## Calculated ionisation energy, surface energy and mean nearest-neighbour distance for films with (100) faces

Take 13 films with (100) faces. Their ionisation energy, surface energy and mean nearest-neighbour distance were worked out with PBE in GPAW, and that is what the table shows.

```
crystal         crystal structure    film  ionisation energy (eV)  surface energy (J/m²)  mean nearest-neighbour distance (Å)
SiO2(100)                  rutile   6.4 Å                     8.7                  0.953                                1.746
Al2O3(100)                   C2/m  17.4 Å                     6.8                  0.605                                1.808
CaLaAlO4(100)                I4mm   9.3 Å                     4.4                  1.197                                2.035
Al2InAs2P(100)               Imm2   8.2 Å                     5.3                  0.641                                2.449
RuTeSe(100)                Pmn2_1   9.8 Å                     4.9                  1.063                                2.476
AlGa4As5(100)                 I-4  13.6 Å                     4.5                  0.879                                2.511
Ga2InAs3(100)               I-4m2   8.3 Å                     4.9                  0.506                                2.517
K2S3(100)                  Cmc2_1  11.0 Å                     4.7                  0.227                                2.522
Ga5Sb2As3(100)                 C2  14.1 Å                     4.4                  0.712                                2.557
Na3AsSe4(100)             P-42_1c   7.4 Å                     5.7                  0.188                                2.586
In2AsP(100)                Pmn2_1   6.4 Å                     5.1                  0.550                                2.587
AlGa4Sb5(100)                Imm2   6.6 Å                     4.7                  0.499                                2.683
GaTlTeSe(100)              P4/mbm   4.2 Å                     5.4                  0.156                                2.723
```

On the whole, the larger the mean nearest-neighbour distance, the lower the surface energy, as a rule rather than without fail. Compare RuTeSe(100) with Al2O3(100). The mean nearest-neighbour distance is larger for RuTeSe(100) (2.476 Å against 1.808 Å), but the surface energy of RuTeSe(100) is higher (1.063 J/m² against 0.605 J/m²).